A comparison of shear modulus and formation energy in crystals of space group Pm

This section looks at 15 crystals of space group Pm. For each of them, the shear modulus and formation energy were calculated with PET-OMAD-S, using UPET 0.3.1.

| crystal | shear modulus (GPa) | formation energy (eV/atom) |
|---|---|---|
| ZrTi3Si4 | 94.41 | −0.8789 |
| TaNbSe3 | 43.12 | −0.8547 |
| MgSnPb4Se2S4 | 25.34 | −0.6446 |
| MgZnCd8Se10 | 15.14 | −0.6330 |
| ZrNb2PdSi4 | 50.90 | −0.6252 |
| Pd4SiGe3 | 49.57 | −0.5413 |
| Ti3Al4Pt | 58.32 | −0.5042 |
| PdPtGe | 35.39 | −0.4873 |
| Al10Sb3As2P5 | 34.00 | −0.3622 |
| Ga2In2AsN3 | 41.19 | −0.1491 |
| AlGaIn6Sb4As4 | 22.58 | −0.1404 |
| NbZn2BiN4 | 53.96 | −0.1244 |
| Si7GeSn4 | 32.08 | 0.1035 |
| Si3Ge2SnC2 | 54.51 | 0.1864 |
| Si10GeSn4C | 37.16 | 0.1975 |

Comparing the shear modulus with the formation energy does not show a clear pattern in this table. For the crystals that contain tin, 4 in total, the mean formation energy is −0.0393 eV/atom. For the rest it is −0.4819 eV/atom.